For 11 crystals that contain scandium, the effective hole mass, effective electron mass and band gap were calculated with SCAN, using VASP 6.6.1, and are listed below. Structural relaxation was done in advance, with r2SCAN. The mean atomic mass follows from the chemical formula and is not a result of the calculations.

| crystal | mean atomic mass (u) | hole mass (mₑ) | electron mass (mₑ) | band gap (eV) |
|---|---|---|---|---|
| Sc4AlN5 (R-3m) | 27.7 | 0.41 | 0.29 | 0.5 |
| ScZn3InO6 (R3m) | 41.1 | 1.26 | 0.30 | 1.4 |
| Sc4InN5 (R-3m) | 36.5 | 0.40 | 0.41 | 0.8 |
| Sc2GeTe2Se2 (I-4m2) | 82.2 | 0.38 | 0.38 | 0.4 |
| LaScB2Se6 (R-3) | 67.9 | 0.56 | 1.05 | 1.8 |
| Sc3Ti2N3O4 (I-4m2) | 28.1 | 0.43 | 0.82 | 0.8 |
| ScAlN2 (Cm) | 25.0 | 2.90 | 1.07 | 3.6 |
| Sc2AlGaO6 (P-6m2) | 28.3 | 1.18 | 0.58 | 3.8 |
| Sc3InN4 (P2_1/m) | 38.2 | 0.55 | 0.46 | 1.2 |
| Y2Sc4AlGaN8 (P1) | 35.4 | 0.53 | 0.33 | 1.0 |
| Sc3Al3Ga2N8 (Cm) | 29.2 | 0.48 | 0.70 | 1.9 |

The band gap is largest for Sc2AlGaO6, at 3.8 eV, and smallest for Sc2GeTe2Se2, at 0.4 eV. Across the table, the effective hole mass mostly increases with the band gap.

Compared with ScZn3InO6, Sc3Al3Ga2N8 has a larger band gap (1.9 eV against 1.4 eV) but an effective hole mass that is smaller (0.48 mₑ against 1.26 mₑ). This pair runs against the tendency. The 5 crystals that contain aluminium have a mean band gap of 2.2 eV, the others a mean of 1.1 eV.